### Computed density, volume per atom and maximum zone-centre phonon frequency without LO shift for crystals of three elements

We calculated the density, volume per atom and maximum zone-centre phonon frequency without LO shift of 8 crystals of three elements with SevenNet-l3i5, using SevenNet, and list them in the following table. Mean atomic masses follow directly from the formulas and are not calculation results.

```
crystal   structure  mean atomic mass (u)  density (g/cm³)  volume per atom (Å³)  max. phonon at Γ, no LO shift (cm⁻¹)
BaB3C5         Amm2                 25.54            3.022                14.030                                1286.0
MgZnF4         Cmmm                 27.61            3.897                11.768                                 489.4
GeSe4C           C2                 66.75            3.931                28.196                                 731.4
SiGeSn           Cm                 73.14            4.691                25.890                                 351.1
Sc3In2N5     I4/mmm                 43.45            5.946                12.135                                 583.4
ZrVC2        P4/nmm                 41.55            6.147                11.223                                 806.4
Hg2TeSe         R3m                151.94            7.429                33.962                                 149.9
Ta6AuPd        Pm-3                173.64           16.110                17.898                                 199.0
```

In most cases, the higher the mean atomic mass, the lower the maximum zone-centre phonon frequency without LO shift. Compared with MgZnF4, GeSe4C has a higher mean atomic mass (66.75 u versus 27.61 u) and yet a higher maximum zone-centre phonon frequency without LO shift (731.4 cm⁻¹ versus 489.4 cm⁻¹). Averaged over the 3 crystals that contain carbon, the maximum zone-centre phonon frequency without LO shift is 941.3 cm⁻¹, against 354.6 cm⁻¹ for the rest. BaB3C5 has the highest maximum zone-centre phonon frequency without LO shift (1286.0 cm⁻¹) and Hg2TeSe the lowest maximum zone-centre phonon frequency without LO shift (149.9 cm⁻¹).